Results for crystals of two elements: volume per atom and density

For 6 crystals of two elements, the volume per atom and density were calculated with optB88-vdW using SIESTA 5.4.2. The results are tabulated below. Mean atomic mass was not a result of the runs. It was worked out from each formula.

| crystal | structure | volume per atom (Å³) | mean atomic mass (u) | density (g/cm³) |
|---|---|---|---|---|
| AlN | rock salt | 9.0 | 20.5 | 3.78 |
| Na2B | P4/mmm | 22.5 | 18.9 | 1.40 |
| PtSb | NiAs type | 22.4 | 158.4 | 11.75 |
| KBr | rock salt | 35.9 | 59.5 | 2.75 |
| TaTe | CsCl type | 20.8 | 154.3 | 12.32 |
| ZrB | Pmmm | 14.0 | 51.0 | 6.06 |

- TaTe came out with the highest density (12.32 g/cm³), while Na2B had the lowest density (1.40 g/cm³).
- In most cases, a crystal with a higher mean atomic mass also showed a higher density.
- One case ran the other way: PtSb, with the higher mean atomic mass (158.4 u against 154.3 u for TaTe), had a density of 11.75 g/cm³, lower than the 12.32 g/cm³ of TaTe.
- The volume per atom of PtSb was 22.4 Å³, that of TaTe 20.8 Å³. This larger volume outweighed the heavier atoms of PtSb, so PtSb came out less dense. Density being mean atomic mass over volume per atom, nothing else was needed to explain it.